## Ionisation energy, minimum direct gap and electron affinity in a set of films that contain arsenic

All of the numbers in the following table come from calculations with PBE, run in CP2K 2026.2. They give the ionisation energy, minimum direct gap and electron affinity of 11 films that contain arsenic. The geometry of each crystal was taken from a previous relaxation, which used PBEsol as its method.

| crystal | crystal structure | film | ionisation energy (eV) | minimum direct gap (eV) | electron affinity (eV) |
|---|---|---|---|---|---|
| BaSrHgAs2(11-20) | P3m1 | 9.2 Å | 3.8 | 0.9 | 3.0 |
| SrCd2As2(10-11) | P-3m1 | 6.8 Å | 3.8 | 0.7 | 3.1 |
| BaZn2As2(101) | – | 8 Å, As at the surface | 4.4 | 0.7 | 3.8 |
| Ga2InAs2P(100) | I-4m2 | 8.1 Å | 4.9 | 1.1 | 4.0 |
| GaIn3As2P2(010) | Cm | 10.4 Å | 5.1 | 1.0 | 4.1 |
| Al2SbAs(11-20) | P3m1 | 8.4 Å | 5.2 | 1.4 | 3.9 |
| Ga5As3P2(11-20) | R3m | 3.9 Å | 5.2 | 1.9 | 3.6 |
| Al6SbAs3P2(10-10) | P31m | 6.0 Å | 5.3 | 1.1 | 4.4 |
| Al2AsP(11-20) | R3m | 15.8 Å | 5.6 | 1.5 | 4.5 |
| HfCdAs2O8(100) | I-4m2 | 6.9 Å | 7.5 | 3.0 | 4.8 |
| CdAs2O6(11-20) | P-31m | 7.3 Å | 7.6 | 1.6 | 6.1 |

The minimum direct gap and the ionisation energy generally go up together here: where the minimum direct gap is larger, the ionisation energy is usually higher too. An exception can be found in Ga5As3P2(11-20) and Al2AsP(11-20). With 1.9 eV, Ga5As3P2(11-20) has a larger minimum direct gap than Al2AsP(11-20) with 1.5 eV, yet its ionisation energy (5.2 eV) is lower than the ionisation energy of Al2AsP(11-20) (5.6 eV).